The band gap and formation energy of 9 crystals of 5 elements were computed at the PBE level with VASP. The table below gives the results. The mean atomic mass column followed directly from each formula and was not calculated.

```
crystal         structure  band gap (eV)  formation energy (eV/atom)  mean atomic mass (u)
CaZrHfPbO6            R3m           3.58                      -2.897                  61.3
Al4Ga4Si3GeO20         P1           3.52                      -2.455                  27.0
BaZrHfPbO6           Pmmm           3.35                      -2.922                  71.0
BaSrZrSnO6           Pmmm           3.15                      -2.747                  53.1
CaTiSnPbO6          F-43m           2.90                      -2.223                  51.0
ScGaSb2Te5Se           Pm           0.46                      -0.441                 107.5
Ti6WMoC2N2             C2           0.00                      -0.837                  51.6
Ba4TiNbSn2O12      I4/mmm           0.00                      -2.579                  56.0
Mg2ZnCdAgAu          P3m1           0.00                      -0.235                  88.5
```

Crystals with a higher formation energy mostly had a smaller band gap. Against this, Al4Ga4Si3GeO20 had a higher formation energy than BaSrZrSnO6 (-2.455 eV/atom and -2.747 eV/atom), while its band gap was larger (3.52 eV and 3.15 eV). For the 6 entries that contain oxygen, the mean band gap came to 2.75 eV. For the others it came to 0.15 eV.